## Table of computed band gap, maximum zone-centre phonon frequency without LO shift and minimum optical phonon frequency for crystals that contain sodium

Listed below are 12 crystals that contain sodium together with their band gap, maximum zone-centre phonon frequency without LO shift and minimum optical phonon frequency. These quantities were computed with PBEsol, and the calculations were run in VASP.

| crystal | structure | band gap (eV) | max. phonon at Γ, no LO shift (cm⁻¹) | min. optical phonon at Γ (cm⁻¹) |
|---|---|---|---|---|
| NaLiY2Se4 | C2/m | 1.60 | 237.4 | 80 |
| NaAlCd2Te4 | I-42m | 1.15 | 306.7 | 30 |
| Na3SbAs2I2 | Fmm2 | 0.00 | 261.7 | −104 |
| NaSr2SiI | P4mm | 0.00 | 278.6 | 42 |
| NaHg2 | P6/mmm | 0.00 | 127.4 | 28 |
| NaLiS2 | C2/m | 1.36 | 463.0 | 118 |
| Na3CaYSe4 | P-43m | 2.46 | 262.6 | 41 |
| Na6ICl5 | Cmmm | 4.46 | 247.7 | 41 |
| NaTlSb2Se4 | C2/m | 0.19 | 176.8 | 47 |
| Na2AgI3 | P-3m1 | 2.34 | 179.2 | 40 |
| NaLiCo2O4 | Pmm2 | 0.00 | 642.3 | 83 |
| Na2CO3 | C2/m | 3.95 | 1439.1 | −72 |

No evident connection between the maximum zone-centre phonon frequency without LO shift and the band gap can be discerned in these data. The crystals Na3SbAs2I2 and Na3CaYSe4 are almost equal in maximum zone-centre phonon frequency without LO shift (261.7 cm⁻¹ and 262.6 cm⁻¹) but distinctly different in band gap (0.00 eV and 2.46 eV). Negative entries in the phonon table represent imaginary frequencies. Such frequencies show that the structure, as given, is not stable.